# Calculated band gap and formation energy for crystals that contain sulfur

Below are 9 crystals that contain sulfur. We calculated their band gap and formation energy with PBE, using CP2K. The mean atomic mass does not come from the calculations. You can get it from the formula alone.

```
crystal,structure,mean atomic mass (u),band gap (eV),formation energy (eV/atom)
Mn2SeS,C222,55,1.32,-0.737
Na2Nb2S3O3,R3,38,1.09,-1.562
Ge3PbSe2S2,Imm2,81,0.59,-0.295
Pb6Se5S,P2/m,139,0.31,-0.590
Hf2As2S,P-3m1,108,0.30,-0.811
Ca4NbPS8,C2/m,39,0.00,-1.273
PdPtS2,P-3m1,91,0.00,-0.145
ReMo3Sb2S4,Pm,85,0.00,-0.423
Y2CuS4,I4/mmm,53,0.00,-1.349
```

Take the 3 crystals that contain selenium. On average, their band gap is 0.74 eV. The other crystals average 0.23 eV. The band gap does not tell you much about the formation energy here. We see no clear trend.

Keep in mind that some of these crystals exist only on paper. Calculations like these cannot tell whether all of them can be made.